### Computed densities of states near the Fermi level of selected crystals of two elements

The following table gives calculated densities of states near the Fermi level for 10 crystals of two elements. The calculations used TPSS and were carried out with VASP. Prior to these calculations, all structures had been relaxed using PBEsol. The mean atomic mass is not a calculated result. It follows directly from the chemical formula.

```
crystal  structure  DOS within 0.2 eV of the Fermi level (states/eV per atom)  mean atomic mass (u)
PtGe          Pnma                                                        0.2                 133.9
AlCu          Pmmn                                                        0.2                  45.3
WO2         rutile                                                        0.3                  71.9
Pd2B        I4/mcm                                                        0.4                  74.5
CuSn4         Ccce                                                        0.4                 107.7
IrO2        rutile                                                        0.5                  74.7
WMo           Cmmm                                                        0.5                 139.9
Nb2Se5        P2/m                                                        0.6                  83.0
CoCu          Pmmn                                                        0.9                  61.2
Zr2Ni       I4/mcm                                                        1.0                  80.4
```

These data do not suggest a clear dependence of the density of states near the Fermi level on the mean atomic mass.